Calculations with GPAW at the HSE06@PBE level furnish the minimum direct gap, ionisation energy and electron affinity of the 11 films that contain lithium collected in the following table. The crystal structures had previously been relaxed with PBEsol.

| crystal | crystal structure | film | minimum direct gap (eV) | ionisation energy (eV) | electron affinity (eV) |
|---|---|---|---|---|---|
| Li4PC2N3(110) | Amm2 | 8.0 Å | 3.97 | 5.5 | 1.52 |
| LiZnN(110) | half-Heusler | 10.3 Å | 1.69 | 4.6 | 2.94 |
| LiIO3(10-10) | P6_3 | 9.4 Å | 5.27 | 7.5 | 2.28 |
| Li2ZrN2(10-11) | P-3m1 | 10.0 Å | 2.58 | 4.2 | 1.81 |
| RbLiS(100) | P4/nmm | 13.1 Å | 3.28 | 4.5 | 1.33 |
| Li2GeO3(110) | Cmc2_1 | 4.8 Å | 5.12 | 7.3 | 2.17 |
| NaLiGa2Te4(100) | I-4 | 16.9 Å | 2.28 | 5.8 | 3.54 |
| LiGaSeS(100) | Pmn2_1 | 9.7 Å | 3.12 | 6.4 | 3.47 |
| Li2SnO3(100) | Cmc2_1 | 5.0 Å | 4.13 | 7.5 | 3.38 |
| LiAlO2(001) | P4_12_12 | 4.7 Å | 5.12 | 7.4 | 2.24 |
| RbNaLi2O2(100) | Pmn2_1 | 6.9 Å | 2.82 | 4.2 | 1.35 |

In most cases, the crystal with the higher ionisation energy of a given pair is also the one with the larger minimum direct gap. Compare NaLiGa2Te4(100) with RbLiS(100). With 5.8 eV against 4.5 eV, NaLiGa2Te4(100) has a higher ionisation energy, yet its minimum direct gap of 2.28 eV is smaller than the 3.28 eV of RbLiS(100). The tendency is also broken by LiZnN(110) and RbNaLi2O2(100). Of the two, LiZnN(110) has the higher ionisation energy, 4.6 eV as against 4.2 eV, while its minimum direct gap (1.69 eV) is nonetheless smaller than that of RbNaLi2O2(100) (2.82 eV). The minimum direct gap ranges from 1.69 eV for LiZnN(110) to 5.27 eV for LiIO3(10-10). A mean minimum direct gap of 4.49 eV is found for the 5 crystals that contain oxygen, and one of 2.82 eV for the remaining crystals.